Calculations with MACE-MPA-0+D3(BJ) in MACE 0.3.16 supply the surface energy and mean nearest-neighbour distance of the 11 films that contain indium gathered in the following table.

| crystal | crystal structure | film | surface energy (J/m²) | mean nearest-neighbour distance (Å) |
|---|---|---|---|---|
| GaInO3(0001) | R-3 | 14.1 Å | 1.55 | 2.00 |
| In2O3(0001) | R-3c | 14.5 Å | 1.47 | 2.11 |
| Y2Sc2InN5(110) | I4mm | 9.4 Å | 1.36 | 2.22 |
| InSb(11-20) | wurtzite | 7.0 Å | 0.53 | 2.81 |
| AlGaInAs3(11-20) | P3m1 | 6.2 Å | 0.76 | 2.47 |
| GaInSb2(11-20) | R3m | 8.9 Å | 0.58 | 2.69 |
| Ga2InN3(010) | Cm | 10.0 Å | 1.70 | 1.95 |
| In2AsP(11-20) | R3m | 8.6 Å | 0.69 | 2.56 |
| In5Sb2As3(11-20) | R3m | 4.4 Å | 0.53 | 2.66 |
| In5As3P2(11-20) | R3m | 6.4 Å | 0.71 | 2.58 |
| GaInN2(11-20) | R-3m | 7.8 Å | 1.78 | 2.11 |

In general, a larger mean nearest-neighbour distance goes with a lower surface energy, though not in every case. One exception is GaInN2(11-20): its mean nearest-neighbour distance is larger than that of GaInO3(0001) (2.11 Å against 2.00 Å), yet its surface energy, 1.78 J/m², is higher than that of GaInO3(0001), 1.55 J/m². Splitting the table, the 3 crystals that contain nitrogen average 1.61 J/m² in surface energy, and the rest 0.85 J/m².